# Young's modulus and minimum optical phonon frequency of crystals that contain sulfur

This table holds Young's modulus and minimum optical phonon frequency for 17 crystals that contain sulfur, each obtained from PET-MAD-S 1.6 calculations run in UPET.

| crystal | structure | Young's modulus (GPa) | min. optical phonon at Γ (cm⁻¹) |
|---|---|---|---|
| Mg2HgTe2S | P3m1 | 40.3 | 27 |
| Cd4TeSe2S | Cm | 39.4 | 30 |
| Cd8Te4Se3S | C2/m | 70.0 | 15 |
| ZnHgSeS | P3m1 | 54.2 | 18 |
| Pb4Se3S | Pmmm | 60.7 | -46 |
| GaInS3 | R32 | 71.8 | 64 |
| Zn4HgSe2S3 | Cm | 71.2 | 21 |
| Zn3CdTe3S | Pmm2 | 57.7 | 41 |
| Zn2CdHg3S6 | P3m1 | 49.1 | 19 |
| Hg5Te4S | I4/mmm | 49.5 | -31 |
| Zn2CdHgS4 | P3m1 | 56.6 | 24 |
| Mg7Te5SeS | Cm | 38.9 | 40 |
| Mg3Be2Se4S | I-4m2 | 70.2 | 52 |
| Cd7Se5S2 | Immm | 82.7 | 37 |
| Al2S3 | R-3c | 145.9 | 171 |
| SiGeSeS3 | P1 | 43.3 | 82 |
| MgHgS2 | P-4m2 | 45.3 | 55 |

In this set, Young's modulus shows no clear dependence on minimum optical phonon frequency. Of all entries, Al2S3 reaches the highest Young's modulus (145.9 GPa), while Mg7Te5SeS has the lowest (38.9 GPa). Phonon table: negative frequencies stand for imaginary ones. Where they appear, the structure is not stable in this arrangement. Whether every crystal here can actually be made is not settled by these calculations, and some are known only on paper.